Volume per atom and density of states near the Fermi level of crystals of space group R-3m that contain mercury

The values in this table are calculated volume per atom and density of states near the Fermi level for 8 crystals of space group R-3m that contain mercury, obtained with PBEsol as implemented in VASP 6.6.1.

```
crystal     volume per atom (Å³)  DOS within 0.2 eV of the Fermi level (states/eV per atom)
InHgO2                    15.840                                                      0.392
GaHgSe2                   21.266                                                      0.188
Sr2AlCdHg4                24.422                                                      0.434
HgSnSe2                   24.368                                                      0.394
Hg2TeS                    23.756                                                      0.536
NaHgBr2                   27.685                                                      0.935
Hg4P                      21.535                                                      0.454
Sr2InTlHg4                26.134                                                      0.479
```

The density of states near the Fermi level is highest for NaHgBr2 (0.935 states/eV per atom) and lowest for GaHgSe2 (0.188 states/eV per atom). The density of states near the Fermi level and the volume per atom tend to rise together: a higher density of states near the Fermi level usually goes with a larger volume per atom.

Hg2TeS departs from this pattern relative to Sr2AlCdHg4. Its density of states near the Fermi level is higher, 0.536 states/eV per atom against 0.434 states/eV per atom, while its volume per atom is smaller, 23.756 Å³ against 24.422 Å³. InHgO2 and HgSnSe2 have nearly the same density of states near the Fermi level, 0.392 states/eV per atom and 0.394 states/eV per atom, but clearly different volumes per atom, 15.840 Å³ and 24.368 Å³.